Band gap and effective electron mass computed for crystals of three elements

What follows are calculated band gap and effective electron mass for 7 crystals of three elements. I did the calculations in GPAW at the GLLB-SC level. Before these calculations I had relaxed the crystal structures with PBEsol.

```
crystal            band gap (eV)  electron mass (mₑ)
ZrHf3O8 (Pmm2)               7.6                 1.2
GaInO3 (R3c)                 3.7                 0.2
CuScO2 (P6_3/mmc)            4.5                 0.8
ZrHf3O8 (Amm2)               7.6                 1.2
KLiS (P4/nmm)                6.5                 0.4
MgPbS2 (Pmmn)                2.1                 0.3
ScGaO3 (R3c)                 6.5                 0.5
```

As far as I can see, band gap and effective electron mass tend to rise together here. I'd point out KLiS and CuScO2 as a counterexample. KLiS has a band gap of 6.5 eV and CuScO2 one of 4.5 eV, while their effective electron masses are 0.4 mₑ and 0.8 mₑ, so the effective electron mass of KLiS is smaller.